## Calculated minimum direct gap and minimum optical phonon frequency of crystals that contain oxygen

We compute the minimum direct gap and minimum optical phonon frequency of 13 crystals that contain oxygen with r2SCAN, using the unnamed code, and collect the results in the table below.

| crystal | minimum direct gap (eV) | min. optical phonon at Γ (cm⁻¹) |
|---|---|---|
| MgCd2TeO6 (Fm-3m) | 0.711 | -311 |
| BaCaTi2O6 (I-42m) | 2.381 | -138 |
| TaNO (P2_1/c) | 2.582 | 130 |
| HfTiGe2O8 (I-4) | 3.060 | 151 |
| NaNbO3 (P4mm) | 3.066 | 35 |
| KTaO3 (Cmmm) | 3.328 | 41 |
| Mg2SnO4 (Imma) | 3.468 | 123 |
| BaCaZr2O6 (Fm-3m) | 3.811 | -191 |
| AlGaO3 (Cm) | 4.179 | 129 |
| ZrO2 (Pbca) | 4.371 | 99 |
| SrHfAl2O6 (R32) | 4.376 | -230 |
| SrHfO3 (R-3) | 5.267 | 116 |
| ZrSiO4 (P2) | 5.349 | 51 |

No systematic connection between minimum optical phonon frequency and minimum direct gap appears in these data.

In this table, a negative frequency denotes an imaginary mode, and an imaginary mode shows that the structure is not stable in this form.